**Computed maximum atomic spin moment and formation energy of crystals that contain strontium**

Listed are 11 crystals that contain strontium with their maximum atomic spin moment and formation energy, all calculated with r2SCAN as implemented in VASP.

```
crystal             max. spin moment of an atom (μB)  formation energy (eV/atom)
Sr2FeBiO6 (P4/mmm)                               3.9                      −2.067
SrMnAuAs2 (I-4m2)                                4.1                      −0.721
Sr2NbRuO6 (I4/m)                                 0.8                      −2.737
Sr2FePbO6 (I4/m)                                 3.3                      −2.068
SrMnAgAs2 (I-4m2)                                4.1                      −0.687
SrMnCuAs2 (I-4m2)                                3.9                      −0.768
Sr2ZrFeO6 (Fm-3m)                                1.8                      −2.898
Sr2TiRuO6 (I4/m)                                 1.5                      −2.806
SrTiO2 (R3m)                                     0.0                      −2.426
Sr2NiWO6 (Fm-3m)                                 1.7                      −2.654
SrEuSi4 (I-4m2)                                  6.4                      −0.494
```

Among these crystals, the largest maximum atomic spin moment belongs to SrEuSi4 and the smallest maximum atomic spin moment to SrTiO2. In general, the formation energy is higher where the maximum atomic spin moment is larger. The tendency does not hold for Sr2ZrFeO6 and SrTiO2. With a larger maximum atomic spin moment (1.8 μB against 0.0 μB), Sr2ZrFeO6 still has a lower formation energy (−2.898 eV/atom against −2.426 eV/atom).